Using SIESTA and the optB88-vdW method, we computed the volume per atom and band gap for 9 crystals that contain oxygen, and the table gathers them in one place. The mean atomic mass in the table is not a result of the calculations. It follows directly from the chemical formula.

```
crystal	structure	mean atomic mass (u)	volume per atom (Å³)	band gap (eV)
TiNbO4	Cmmm	34	11.3	0.0
SnO	P4/nmm	67	19.1	0.5
SnPbO3	cubic perovskite	75	14.3	0.5
ScTi2AuO6	I-42m	43	11.1	0.7
ZnPbO2	P4mm	76	16.3	1.7
TiSnO4	I-4m2	38	13.3	2.2
HfGeO4	P2/c	53	12.6	3.0
MgO	wurtzite	20	12.3	3.3
Li2TaNbO6	C2	38	12.1	3.5
```

The largest volume per atom belongs to SnO (19.1 Å³), while ScTi2AuO6 has the smallest (11.1 Å³). Crystals with a larger volume per atom tend to have a higher mean atomic mass as well. One exception is MgO. Its volume per atom of 12.3 Å³ is larger than the 11.1 Å³ of ScTi2AuO6, but its mean atomic mass, at 20 u, is lower than that of ScTi2AuO6, at 43 u. The 3 crystals that contain tin have a mean volume per atom of 15.6 Å³, while the rest average 12.6 Å³.